## Calculated Young's modulus and minimum optical phonon frequency for crystals of space group I-4m2 that contain arsenic

Here are 19 crystals of space group I-4m2 that contain arsenic. For each one the table gives the Young's modulus and minimum optical phonon frequency. These are calculated values, from PET-OMAD-S runs in UPET.

```
crystal,Young's modulus (GPa),min. optical phonon at Γ (cm⁻¹)
In2AgAsSe2,46.57,37.30
Ga2InSb2As,59.00,38.49
In3AsP2,75.43,55.08
Al2GaSb2As,75.57,56.42
AlIn2As2P,75.63,57.57
In3As2N,75.72,42.29
Al3Sb2As,75.92,60.94
GaIn4As4N,76.97,38.74
Al3Ga2In2As7,80.18,39.24
GaIn2AsP2,80.23,52.84
Ga5SbAs4,88.21,51.68
Al5SbAs2P2,89.61,59.97
Ga5SbAs2P2,92.72,51.31
AlGa2As2P,94.67,72.58
Al2GaAs2P,96.84,75.97
Ga5AsP4,109.60,65.57
Al2GaAs2N,117.30,74.75
Ga3As2N,117.69,65.96
Al3As2N,119.11,83.73
```

On the whole, a crystal with a higher Young's modulus also has a higher minimum optical phonon frequency. This is a tendency, not a law. Ga5SbAs2P2 is an exception. Its Young's modulus is higher than that of Al3Sb2As (92.72 GPa against 75.92 GPa). Yet its minimum optical phonon frequency is lower: 51.31 cm⁻¹ against 60.94 cm⁻¹. GaIn4As4N and In3AsP2 also break the pattern. GaIn4As4N has the higher Young's modulus, at 76.97 GPa against 75.43 GPa. Yet its minimum optical phonon frequency is lower: 38.74 cm⁻¹ against 55.08 cm⁻¹. The mean minimum optical phonon frequency is 45.19 cm⁻¹ for the 8 crystals that contain indium, and 65.35 cm⁻¹ for the rest. Al3Sb2As has a Young's modulus of 75.92 GPa, and GaIn4As4N one of 76.97 GPa. That is nearly the same. Yet the minimum optical phonon frequency is 60.94 cm⁻¹ for Al3Sb2As and 38.74 cm⁻¹ for GaIn4As4N. Look at this series, where one element moves down a group: Al3As2N 83.73 cm⁻¹, Ga3As2N 65.96 cm⁻¹, In3As2N 42.29 cm⁻¹. The minimum optical phonon frequency falls at every step.